The table lists the band gap and volume per atom of 8 crystals that contain calcium, calculated with HISS in the unnamed plane-wave code.

| crystal | band gap (eV) | volume per atom (Å³) |
|---|---|---|
| BaCaPb4 (Pnma) | 0.00 | 33.90 |
| BaCa7Pb16 (Pm) | 0.00 | 32.07 |
| CaPb2 (Pnma) | 0.00 | 31.64 |
| CaCuAs (P6_3/mmc) | 0.88 | 20.04 |
| CaCu2O3 (Pmmn) | 0.00 | 12.16 |
| SrCaGe2O6 (Pmma) | 3.73 | 10.48 |
| SrCaGe2O6 (P4/mmm) | 3.75 | 10.48 |
| Ca2SiGeO6 (Fm-3m) | 5.46 | 9.57 |

The mean band gap is 4.31 eV among the 3 crystals that contain germanium and 0.18 eV among the rest. Volume per atom and band gap tend to move in opposite directions, a larger volume per atom mostly paired with a smaller band gap. One exception is CaCuAs. Its volume per atom is larger than that of CaCu2O3, 20.04 Å³ against 12.16 Å³, but its band gap is larger, 0.88 eV against 0.00 eV. Not all of these crystals need be makeable, and calculations of this kind cannot tell. Some exist only on paper.